For 9 crystals that contain oxygen, the table gives the band gaps as calculated with PBE in Quantum ESPRESSO. The mean atomic mass requires no calculation of the crystal. It follows from the formula alone. The calculations say nothing about whether each of these crystals can be made. Some of them have so far existed only on paper.

```
crystal       structure  band gap (eV)  mean atomic mass (u)
Li2Cu4BiAsO8       P4mm           0.00                  42.5
Ba3TiNb2O9        P-3m1           0.00                  52.6
Li2NbMnO4          Imma           0.00                  28.2
Sr2ZrRuO6          I4/m           0.00                  46.4
CaZnRh4O8         F-43m           0.78                  46.1
Sr2ScTaO6        P4/mmm           1.47                  49.7
AuAsO4             C2/c           1.83                  56.0
Ba2SO              P3m1           2.32                  80.7
Ba4Br6O          P6_3mc           4.20                  95.0
```

Averaged over the 3 crystals that contain barium, the band gap is 2.17 eV. Over the remaining crystals it is 0.68 eV. A larger band gap is, for the most part, accompanied by a higher mean atomic mass. The tendency does not hold for CaZnRh4O8 and Ba3TiNb2O9. Although CaZnRh4O8 has a larger band gap (0.78 eV, compared with 0.00 eV), its mean atomic mass is lower: 46.1 u against 52.6 u.